The following 16 sheets that contain tin were calculated with rVV10. The program was the unnamed code. The table shows their layer spacing, mean nearest-neighbour distance and minimum direct gap.

```
crystal                         form  layer spacing (Å)  mean nearest-neighbour distance (Å)  minimum direct gap (eV)
PtSn2Se3S3                  2 layers              5.793                                2.570                     0.99
GeSnS2                      3 layers              5.555                                2.534                     1.08
SnPb5O6                     2 layers              5.083                                2.301                     1.71
SnBiSbS4                    2 layers             12.690                                2.816                     0.57
SnBiSbTe4    turned 180°, Te over Te             15.178                                3.132                     0.70
SnS                         2 layers              5.759                                2.645                     1.47
SnSe                        2 layers              5.928                                2.779                     0.98
Nb2Sn3S10                   2 layers              5.780                                2.497                     0.49
SnBiSbSe4                   2 layers             13.202                                2.942                     0.33
CdSnSeS                     2 layers              7.953                                2.640                     0.80
ZrSnS4                      2 layers              5.856                                2.589                     0.77
Ge3SnSe2S2                  2 layers              5.697                                2.540                     1.28
Ge3SnI8                     2 layers              6.963                                3.082                     2.02
Pt2Sn2Se5S3                 2 layers              5.780                                2.545                     1.03
SnTe                        3 layers              6.385                                2.994                     0.56
FeSn2C6N6                   2 layers              5.453                                1.366                     3.34
```

At the top of the range lies FeSn2C6N6, with a minimum direct gap of 3.34 eV. At the bottom lies SnBiSbSe4, with 0.33 eV. An inverse trend is visible. Crystals with a larger minimum direct gap mostly show a smaller layer spacing.

Not every pair follows this. Ge3SnI8 has a minimum direct gap of 2.02 eV, and Nb2Sn3S10 one of 0.49 eV. The layer spacing of Ge3SnI8 is larger, however, at 6.963 Å compared with 5.780 Å. Compare SnBiSbS4 and SnTe. Their minimum direct gap is nearly the same, 0.57 eV and 0.56 eV. Their layer spacing, however, differs clearly: 12.690 Å and 6.385 Å. We may divide the table into two groups. The 3 crystals that contain antimony have a mean minimum direct gap of 0.53 eV. The others have one of 1.27 eV.